## Calculated volume per atom, density, band gap and formation energy of crystals that contain zinc

Using the unnamed code at the PBE level, the volume per atom, density, band gap and formation energy were worked out for 9 crystals that contain zinc, as the table shows.

```
crystal,volume per atom (Å³),density (g/cm³),band gap (eV),formation energy (eV/atom)
ZnCd3Hg2Se5S (P3m1),28.44,6.0,0.00,-0.4746
ZnFeSn8 (C222),24.49,7.3,0.00,0.0570
ZnCdTe2 (P-4m2),32.74,5.5,0.72,-0.4514
ZnCoO2 (Cm),12.07,5.4,0.00,-1.0149
ZnCd3Se3S (R3m),27.12,5.1,0.70,-0.6489
Zn3CdSeS3 (Cm),22.41,4.5,1.45,-0.7412
ZnAl2S4 (spinel),18.33,3.2,2.49,-1.0332
Mg3ZnHg2Se6 (P3m1),27.59,5.1,0.46,-0.7957
Zn2AlGaIn2O8 (R3m),11.86,5.9,1.37,-1.8080
```

Among these crystals, ZnCdTe2 had the largest volume per atom, at 32.74 Å³, and Zn2AlGaIn2O8 the smallest, at 11.86 Å³. Where the volume per atom was larger, the formation energy was usually higher too. Not every pair followed this tendency. ZnCd3Hg2Se5S had the larger volume per atom (28.44 Å³ against 24.49 Å³ for ZnFeSn8), yet its formation energy was lower: -0.4746 eV/atom against 0.0570 eV/atom. Averaged over the 4 crystals that contain cadmium, the volume per atom came to 27.68 Å³. For the others it was 18.87 Å³.

It should be kept in mind that such calculations could not settle whether all of these crystals were makeable, as some existed only on paper.